This table lists the minimum direct gap and volume per atom of 8 crystals that contain calcium. All values were calculated with PBEsol in VASP. Some of these crystals exist only on paper. Calculations like these do not settle whether they can be made.

```
crystal    structure  minimum direct gap (eV)  volume per atom (Å³)
CaSiAs2        I-42d                    1.180                  23.4
Ca2ScNbO6     P4/mmm                    1.371                  12.8
Ca2TeS          R-3m                    2.100                  26.6
CaSnO3           R3m                    2.401                  13.3
CaHf2SnO6     P4/mmm                    2.811                  13.6
CaMgO2          R-3m                    4.332                  11.4
CaLa2HfO6     P2_1/c                    4.498                  14.2
K2CaZnF6      P4/mmm                    5.670                  15.3
```

In this set, Ca2TeS has the largest volume per atom: 26.6 Å³. CaMgO2 lies at the other end, with 11.4 Å³. Now compare minimum direct gap and volume per atom. In this table there is no clear relation between them.